### Crystals of space group Immm that contain selenium, calculated band gap, bulk modulus and transverse speed of sound

The table below holds band gap, bulk modulus and transverse speed of sound for 12 crystals of space group Immm that contain selenium. All values were calculated with PBEsol using the unnamed plane-wave code.

| crystal | band gap (eV) | bulk modulus (GPa) | transverse speed of sound (km/s) |
|---|---|---|---|
| Cd3Se2S | 0.000 | 74.8 | 2.2 |
| Ge3Se2S | 0.000 | 67.9 | 3.0 |
| Mg2SnSe3 | 0.546 | 60.4 | 2.6 |
| Sn3PbSeS3 | 0.000 | 59.6 | 2.3 |
| Pb3SeS2 | 0.164 | 57.7 | 2.0 |
| Sn3Se2S | 0.000 | 57.1 | 2.3 |
| Al2Se3 | 0.333 | 56.4 | 2.9 |
| Pb3Se2S | 0.164 | 55.6 | 1.9 |
| Mg3Te2Se | 0.472 | 53.7 | 2.7 |
| Sc2Se3 | 0.419 | 50.1 | 2.7 |
| Lu2Se3 | 0.937 | 46.5 | 2.0 |
| Y2Se3 | 1.122 | 44.7 | 2.3 |

6 crystals contain sulfur. Their mean band gap is 0.055 eV, against 0.638 eV for the rest. In most rows a larger band gap goes with a lower bulk modulus. Counterexample: band gap of Mg2SnSe3 is larger than that of Pb3Se2S (0.546 eV, 0.164 eV), yet the bulk modulus of Mg2SnSe3 is higher (60.4 GPa, 55.6 GPa).